**Maximum zone-centre phonon frequency without LO shift and Young's modulus across crystals of space group P-3m1, computed values**

The values in the table are computed ones: the maximum zone-centre phonon frequency without LO shift and Young's modulus of 12 crystals of space group P-3m1, from PBE+D3(BJ) runs in the unnamed plane-wave code.

| crystal | max. phonon at Γ, no LO shift (cm⁻¹) | Young's modulus (GPa) |
|---|---|---|
| VSnSe4 | 262.7 | 48.8 |
| PtPbS4 | 308.7 | 55.5 |
| PtSn2 | 164.0 | 58.6 |
| Bi3Te2Se | 152.7 | 59.2 |
| ZrSnS4 | 352.1 | 61.5 |
| HfTiTe4 | 271.0 | 62.9 |
| TiSnS4 | 371.1 | 64.3 |
| HfSeS | 320.4 | 64.8 |
| TiPtS4 | 361.4 | 86.6 |
| Mo2TeSe3 | 344.5 | 97.0 |
| W2Se3S | 412.6 | 109.4 |
| WMoO4 | 726.1 | 147.6 |

The highest maximum zone-centre phonon frequency without LO shift belongs to WMoO4 (726.1 cm⁻¹), the lowest maximum zone-centre phonon frequency without LO shift to Bi3Te2Se (152.7 cm⁻¹). A higher Young's modulus is usually found in the crystals with a higher maximum zone-centre phonon frequency without LO shift, although not in every case. An example that breaks the trend is TiSnS4, which has a higher maximum zone-centre phonon frequency without LO shift than Mo2TeSe3 (371.1 cm⁻¹ and 344.5 cm⁻¹) but a Young's modulus that is lower (64.3 GPa and 97.0 GPa).